A comparison of minimum direct gaps across crystals that contain titanium

Using G0W0@PBEsol in VASP 6.6.1, I worked out the minimum direct gaps for 6 crystals that contain titanium, and these calculated values make up the table below. Prior to the calculations reported here, each structure was relaxed with PBE+D3(BJ). Unlike the other columns, the mean atomic mass comes straight from the formula rather than from the calculations.

| crystal | minimum direct gap (eV) | mean atomic mass (u) |
|---|---|---|
| MgTiO3 (P4mm) | 5.096 | 24 |
| TiSO (P-4m2) | 2.151 | 32 |
| TiCl4 (P2/c) | 4.795 | 38 |
| Ti2BrN2Cl (Pmm2) | 1.599 | 40 |
| TiSnS4 (P-3m1) | 1.575 | 49 |
| TiAsCl (P3m1) | 1.198 | 53 |

The data suggest that the mean atomic mass tends to decrease as the minimum direct gap increases, even if not every crystal follows this. TiCl4 goes against this. Its minimum direct gap is larger than that of TiSO (4.795 eV against 2.151 eV), yet its mean atomic mass is higher (38 u against 32 u). MgTiO3 comes out with the largest minimum direct gap in the table, 5.096 eV, whilst TiAsCl has the smallest minimum direct gap, 1.198 eV.